Calculations with PBE in Quantum ESPRESSO provide the formation energy and band gap of 11 crystals of space group R32 that contain bismuth, which are given in the table below. The mean atomic mass follows from the formula and is therefore not a calculated result.

```json
[
  {"crystal": "Sc2TiBiO6", "formation energy (eV/atom)": -2.57, "band gap (eV)": 0.000, "mean atomic mass (u)": 44.3},
  {"crystal": "LaGa2BiO6", "formation energy (eV/atom)": -2.03, "band gap (eV)": 2.388, "mean atomic mass (u)": 58.3},
  {"crystal": "AlBiO3", "formation energy (eV/atom)": -1.84, "band gap (eV)": 1.316, "mean atomic mass (u)": 56.8},
  {"crystal": "InBiO3", "formation energy (eV/atom)": -1.31, "band gap (eV)": 1.777, "mean atomic mass (u)": 74.4},
  {"crystal": "LiCuBi2O6", "formation energy (eV/atom)": -0.94, "band gap (eV)": 0.000, "mean atomic mass (u)": 58.4},
  {"crystal": "KCuBi2O6", "formation energy (eV/atom)": -0.81, "band gap (eV)": 0.000, "mean atomic mass (u)": 61.7},
  {"crystal": "Li5Bi", "formation energy (eV/atom)": -0.28, "band gap (eV)": 0.000, "mean atomic mass (u)": 40.6},
  {"crystal": "Ag3Au2Bi", "formation energy (eV/atom)": 0.03, "band gap (eV)": 0.000, "mean atomic mass (u)": 154.4},
  {"crystal": "Au5Bi", "formation energy (eV/atom)": 0.04, "band gap (eV)": 0.000, "mean atomic mass (u)": 199.0},
  {"crystal": "Zr3Mo3Bi2", "formation energy (eV/atom)": 0.06, "band gap (eV)": 0.000, "mean atomic mass (u)": 122.4},
  {"crystal": "Ag5Bi", "formation energy (eV/atom)": 0.06, "band gap (eV)": 0.000, "mean atomic mass (u)": 124.7}
]
```

LaGa2BiO6 and LiCuBi2O6 have nearly the same mean atomic mass (58.3 u and 58.4 u) but clearly different formation energies: -2.03 eV/atom and -0.94 eV/atom. As the mean atomic mass increases, the formation energy mostly increases too. LaGa2BiO6 and Li5Bi form an exception: with mean atomic mass values of 58.3 u and 40.6 u, the formation energy of LaGa2BiO6 (-2.03 eV/atom) is lower than that of Li5Bi (-0.28 eV/atom). For the 6 crystals that contain oxygen, the formation energy averages -1.58 eV/atom, against -0.02 eV/atom for the other crystals.

Calculations such as these say nothing about whether each crystal can be made, and some of the crystals exist only on paper.